**Calculated values of density, formation energy and volume per atom for crystals of space group Cm that contain nitrogen**

For 9 crystals of space group Cm that contain nitrogen, we calculated the density, formation energy and volume per atom with MACE-MPA-0, using MACE. The results are given below. No calculation enters the mean atomic mass, which is fixed by the chemical formula.

```
crystal      density (g/cm³)  mean atomic mass (u)  formation energy (eV/atom)  volume per atom (Å³)
AlIn2N3                5.862                  49.8                     −0.4000                14.101
Al2Ga2As2PN            4.206                  48.5                     −0.4395                19.159
Al3B3AsN5              3.223                  21.5                     −0.6722                11.090
Al4Ga3InN8             4.845                  34.0                     −0.8948                11.653
ZrTa3Nb2N3            11.349                  95.8                     −0.9547                14.013
YAl3P2N2               3.205                  32.5                     −0.9593                16.824
Sc3Al3Ga2N8            4.846                  29.2                     −1.1373                10.007
Al5InN6                4.031                  27.8                     −1.1722                11.457
LaY3Si6N8O6            4.415                  32.6                     −2.1929                12.257
```

Crystals with a larger volume per atom tend to have a higher mean atomic mass as well. The trend does not hold for Al2Ga2As2PN and ZrTa3Nb2N3. Although the volume per atom of Al2Ga2As2PN is larger (19.159 Å³ compared with 14.013 Å³), its mean atomic mass is lower, at 48.5 u against 95.8 u. Although their volume per atom is almost equal, at 14.101 Å³ for AlIn2N3 and 14.013 Å³ for ZrTa3Nb2N3, the two differ clearly in mean atomic mass: 49.8 u against 95.8 u.